### On the surface energy, electron affinity and band gap of films with (100) faces that contain sulfur

For 20 films with (100) faces that contain sulfur, surface energy, electron affinity and band gap were calculated with PBEsol in the unnamed plane-wave code and are tabulated below.

| crystal | crystal structure | film | surface energy (J/m²) | electron affinity (eV) | band gap (eV) |
|---|---|---|---|---|---|
| Zn5Se2S3(100) | C2 | 8.6 Å | 0.893 | 4.212 | 1.50 |
| HgSO4(100) | Pmn2_1 | 13.1 Å | 0.316 | 6.023 | 1.54 |
| TiCdCu2S4(100) | I-42m | 10.9 Å | 0.756 | 5.546 | 0.75 |
| Zn5Te2S3(100) | C2 | 4.5 Å | 0.587 | 3.765 | 2.14 |
| Li3PS4(100) | I-42m | 13.9 Å | 0.494 | 3.630 | 2.09 |
| KAuS(100) | Cmcm | 6.3 Å | 0.198 | 2.603 | 2.04 |
| Lu4S5O(100) | C2 | 14.7 Å | 0.688 | 3.196 | 2.41 |
| MgZn4S5(100) | Imm2 | 3.8 Å | 0.445 | 3.244 | 2.96 |
| AlCu2BS4(100) | I-4 | 7.6 Å | 1.217 | 4.622 | 0.99 |
| PbSbS2Br(100) | C2/m | 6.8 Å | 0.350 | 4.756 | 0.33 |
| Ag2SnSeS2(100) | Cmc2_1 | 18.3 Å | 0.192 | 4.719 | 0.52 |
| Cu2GeS3(100) | Imm2 | 3.7 Å | 0.397 | 4.213 | 0.73 |
| SrS3(100) | Aea2 | 16.9 Å | 0.319 | 3.481 | 0.92 |
| CaSO4(100) | Cmcm | 10.5 Å | 0.277 | 1.760 | 5.69 |
| CoSbS(100) | Pmn2_1 | 3.6 Å | 0.900 | 4.587 | 0.23 |
| Ag2S(100) | P4_32_12 | 8.9 Å | 0.331 | 4.484 | 0.95 |
| GaInS2(100) | Pmn2_1 | 7.5 Å | 0.539 | 4.519 | 1.39 |
| Mg2AlAgS4(100) | I-42m | 5.7 Å | 0.868 | 4.395 | 1.71 |
| CuAsS(100) | Pnma | 5.6 Å | 0.487 | 4.225 | 0.35 |
| ZnCd2S3(100) | C2 | 12.0 Å | 0.452 | 4.336 | 1.68 |

The largest electron affinity belongs to HgSO4(100) (6.023 eV), the smallest to CaSO4(100) (1.760 eV). Crystals whose electron affinity is larger tend to have a smaller band gap. An exception: HgSO4(100) has the larger electron affinity (6.023 eV against 4.225 eV for CuAsS(100)) but a larger band gap (1.54 eV against 0.35 eV).